Fermi velocity and density of states near the Fermi level across crystals of three elements, calculated values

For 12 crystals of three elements I calculated the Fermi velocity and density of states near the Fermi level with PBEsol in FLEUR. The results are in the table that follows. Mean atomic mass is fixed by the formula, so it is not a result of these calculations.

| crystal | mean Fermi velocity (×10⁵ m/s) | mean atomic mass (u) | DOS within 0.2 eV of the Fermi level (states/eV per atom) |
|---|---|---|---|
| NbVC2 (P4/mmm) | 5.2 | 42 | 0.5 |
| Zr2HC (R-3m) | 4.3 | 49 | 0.5 |
| AlNiCu (Imm2) | 6.2 | 50 | 0.5 |
| RuMoN2 (P-3m1) | 3.9 | 56 | 0.8 |
| Ti2ZnPd (P4/mmm) | 2.7 | 67 | 1.0 |
| TaNbC2 (R-3m) | 7.5 | 74 | 0.3 |
| Mn2CoAu (P4/mmm) | 4.7 | 91 | 0.5 |
| Co2NiPt (P4/mmm) | 3.3 | 93 | 1.0 |
| Ni2AuSn (Heusler) | 6.7 | 108 | 0.5 |
| AgAuPd2 (Pmm2) | 5.2 | 129 | 0.5 |
| AgAu2Sn (Heusler) | 9.4 | 155 | 0.2 |
| Au2PtSn (Heusler) | 7.7 | 177 | 0.5 |

No crystal in the table exceeds AgAu2Sn in Fermi velocity (9.4 ×10⁵ m/s), and none falls below Ti2ZnPd (2.7 ×10⁵ m/s). Sorting the table by Fermi velocity puts most crystals in roughly the reverse order by density of states near the Fermi level, so a higher Fermi velocity usually means a lower density of states near the Fermi level. One exception is Au2PtSn: its Fermi velocity is higher than that of TaNbC2 (7.7 ×10⁵ m/s against 7.5 ×10⁵ m/s), yet its density of states near the Fermi level is higher (0.5 states/eV per atom against 0.3 states/eV per atom). Mean Fermi velocity: 7.9 ×10⁵ m/s for the 3 crystals that contain tin, 4.8 ×10⁵ m/s for the others.